The following table holds mean nearest-neighbour distance, formation energy and density of 14 crystals that contain nickel, as computed with r2SCAN in VASP 6.6.1. Mean atomic mass needs no calculation. The formula fixes it.

```
crystal,structure,mean nearest-neighbour distance (Å),formation energy (eV/atom),mean atomic mass (u),density (g/cm³)
NiCN2,Cmcm,1.4477,-0.0122,24.7,4.19
Al2Ni6BiSb,Pmm2,2.3908,-0.0846,73.7,8.36
NaNi4Sb12,Im-3,2.6354,-0.1700,101.1,7.24
TaCo2Ni,R-3m,2.4750,-0.1976,89.4,12.51
NiAs2,Pa-3,2.3873,-0.2709,69.5,7.30
Ni3PtSiGe3,Pm,2.3551,-0.3736,77.1,9.30
CoNi4Si10,R-3m,2.2986,-0.3847,38.3,4.97
CoNi3Si4,R3,2.3237,-0.4243,43.4,6.61
Ni2PdPtSi2Ge2,Pm,2.3559,-0.4358,77.5,9.10
NiPtSi2,Pmn2_1,2.3485,-0.5717,77.5,9.46
ZrNiGe2,P4/nmm,2.5602,-0.6017,73.8,7.59
Zr2NiPtGe2,P-4m2,2.5739,-0.9800,96.9,8.85
VNiO3,Cmcm,1.8216,-2.0212,31.5,3.85
LaNiO3,R-3c,2.0334,-2.5028,49.1,7.33
```

NaNi4Sb12 has the largest mean nearest-neighbour distance in the table, at 2.6354 Å, and NiCN2 the smallest, at 1.4477 Å. The table shows the mean nearest-neighbour distance mostly following the mean atomic mass: higher mean atomic mass, larger mean nearest-neighbour distance.

NiPtSi2 and Al2Ni6BiSb do not fit the tendency. With the higher mean atomic mass (77.5 u against 73.7 u), NiPtSi2 still has the smaller mean nearest-neighbour distance (2.3485 Å against 2.3908 Å). The comparison of Ni2PdPtSi2Ge2 with ZrNiGe2 yields a further exception. Here Ni2PdPtSi2Ge2 shows the higher mean atomic mass, 77.5 u against 73.8 u for ZrNiGe2, and still its mean nearest-neighbour distance is smaller, namely 2.3559 Å rather than 2.5602 Å.